Crystals of two elements: effective electron mass and minimum direct gap

We calculated effective electron mass and minimum direct gap for 6 crystals of two elements. The runs used WC in SIESTA 5.4.2. Results are in the table. Before these calculations, the structures were relaxed with PBE. Mean atomic mass is included for reference. It is derived from the formula alone.

```
crystal  structure  mean atomic mass (u)  electron mass (mₑ)  minimum direct gap (eV)
HfO2        P2_1/c                  70.2                1.43                     3.91
Lu2O3         C2/m                  79.6                0.38                     3.90
Al2O3         C2/m                  20.4                0.37                     4.57
SiGe           R3m                  50.4                0.25                     0.67
Ga2O3         C2/m                  37.5                0.21                     1.81
In2O3         C2/m                  55.5                0.12                     0.56
```

The trend is positive. Crystals whose effective electron mass is larger usually show a larger minimum direct gap. Compare HfO2 and Al2O3. Effective electron mass: 1.43 mₑ and 0.37 mₑ. Minimum direct gap: 3.91 eV and 4.57 eV. So HfO2 has the larger effective electron mass but the smaller minimum direct gap.